Consider 16 crystals of space group Cm. For each of them, formation energy and effective hole mass were calculated with PBEsol, using VASP, and the results are collected in the table.

| crystal | formation energy (eV/atom) | hole mass (mₑ) |
|---|---|---|
| Al5In2Sb3AsP3 | -0.251 | 0.30 |
| AlGa3InN5 | -0.289 | 0.58 |
| Zn5HgTe6 | -0.352 | 0.15 |
| Al3Ga2InAsP5 | -0.414 | 0.30 |
| Cd6Te2Se3S | -0.496 | 0.16 |
| Cd4TeSeS2 | -0.516 | 0.20 |
| Zn3Cd5Se4S4 | -0.606 | 0.24 |
| Zn5PbSe3S3 | -0.607 | 0.64 |
| CsNa3Se6 | -0.678 | 1.36 |
| YAl2Ga4InN8 | -0.817 | 2.28 |
| Sc4AlIn3N8 | -1.101 | 0.49 |
| YSc3B2N6 | -1.335 | 1.50 |
| Sc3Al2BN6 | -1.352 | 1.27 |
| MgZn2SnO4 | -1.603 | 1.16 |
| Ba4Y2ScInSe10 | -1.793 | 0.45 |
| Li4SiGeO6 | -2.332 | 2.57 |

Reading down the column, Li4SiGeO6 has the largest effective hole mass, 2.57 mₑ, and Zn5HgTe6 the smallest, 0.15 mₑ. As a rule, though not without exceptions, a larger effective hole mass goes with a lower formation energy in this table. Compare CsNa3Se6 with Ba4Y2ScInSe10. With 1.36 mₑ against 0.45 mₑ, CsNa3Se6 has the larger effective hole mass, and still its formation energy is higher: -0.678 eV/atom against -1.793 eV/atom. Averaged over the 3 crystals that contain tellurium, the effective hole mass comes to 0.17 mₑ, compared with 1.01 mₑ for the rest.